Results for crystals of three elements: mean nearest-neighbour distance, net spin moment per atom and formation energy

Below are 10 crystals of three elements. Their mean nearest-neighbour distance, net spin moment per atom and formation energy come from calculations with PBEsol, run in VASP 6.6.1.

```
crystal	structure	mean nearest-neighbour distance (Å)	net moment per atom (μB)	formation energy (eV/atom)
Fe2SO	C2/m	2.168	0.0	-0.5421
Al3CoCu2	P4/mmm	2.503	0.1	-0.3556
UWB4	Cmmm	1.982	0.1	-0.5186
Li2CrF6	P4_2/mnm	1.863	0.2	-2.7324
MnCoB2	I-4m2	1.945	0.4	-0.4930
VCo4Ru5	P4/mmm	2.497	0.7	0.2032
MnAs2O4	P4_2/mbc	1.843	0.7	-1.2696
Fe3Co2Cu7	P-4m2	2.473	0.9	0.1706
Fe2AsI	R3m	2.437	1.0	0.1665
MnFeNi2	Pmm2	2.428	1.2	0.0043
```

On the whole, a larger mean nearest-neighbour distance goes with a higher formation energy in this table. A few crystals may not follow this. The tendency does not hold everywhere. Take Fe2SO and MnCoB2. The mean nearest-neighbour distance of Fe2SO is 2.168 Å and that of MnCoB2 is 1.945 Å, so Fe2SO has the larger mean nearest-neighbour distance. Even so, the formation energy of Fe2SO is lower than that of MnCoB2, -0.5421 eV/atom compared with -0.4930 eV/atom. Although Li2CrF6 and MnAs2O4 agree closely in mean nearest-neighbour distance (1.863 Å against 1.843 Å), they differ clearly in formation energy. The values are -2.7324 eV/atom and -1.2696 eV/atom.